For 11 films with (010) faces, we calculated surface energy and work function with r2SCAN in VASP 6.6.1. The results are in the table.

```
crystal,crystal structure,film,surface energy (J/m²),work function (eV)
MoSiGe(010),Fdd2,4.4 Å,1.8,4.337
PtSi(010),Pnma,7.2 Å,1.6,4.944
WMo2(010),Fmmm,6.7 Å,3.2,4.810
TaAsP(010),C2/m,5.0 Å,1.9,4.676
VW3(010),Cmmm,4.4 Å,3.4,4.695
CaGaPt(010),Pnma,8.8 Å,1.1,3.564
MoP2(010),Cmc2_1,11.1 Å,1.4,4.865
Ag2PdO2(010),Immm,4.6 Å,0.9,4.999
In2Pd(010),I4/mmm,7.3 Å,0.7,4.425
NbW3(010),Cmmm,6.8 Å,3.3,4.793
NiGe(010),Pnma,5.2 Å,1.6,4.584
```

Sorted by work function, the crystals show no clear pattern in surface energy. The work function of WMo2(010) is 4.810 eV, close to the 4.865 eV of MoP2(010). Yet the surface energy is 3.2 J/m² for WMo2(010) and 1.4 J/m² for MoP2(010). Of the crystals, 3 contain tungsten. Their mean surface energy is 3.3 J/m², against 1.4 J/m² for the others.